Here we collect volume per atom, effective electron mass, effective hole mass and formation energy of 8 crystals that contain germanium, each value calculated with PBE+D3(BJ) using VASP 6.6.1.

```
crystal       structure  volume per atom (Å³)  electron mass (mₑ)  hole mass (mₑ)  formation energy (eV/atom)
SiGe2Pb3Cl18        R32                 30.09               1.972           3.285                     −1.0419
GePbBr6            P312                 34.75               0.886           2.301                     −0.8136
GeS2              I-42d                 22.90               0.718           0.571                     −0.4202
PbGeO3             Cmcm                 12.40               0.592           1.212                     −1.4117
GeSeS              Ima2                 26.86               0.499           1.782                     −0.2757
BeGeS3              R3m                 18.58               0.348           0.550                     −0.5469
MgCdGeSnO6           R3                 11.21               0.224           2.034                     −1.8164
SiGePb2C4          P3m1                 14.77               0.066           0.146                      0.9662
```

- GePbBr6 has the largest volume per atom in the table, at 34.75 Å³, and MgCdGeSnO6 the smallest, at 11.21 Å³.
- The effective electron mass and the volume per atom tend to rise together here: a larger effective electron mass usually comes with a larger volume per atom.
- Compare PbGeO3 with BeGeS3: the effective electron mass of PbGeO3 is larger (0.592 mₑ against 0.348 mₑ), and still its volume per atom is smaller, at 12.40 Å³ against 18.58 Å³.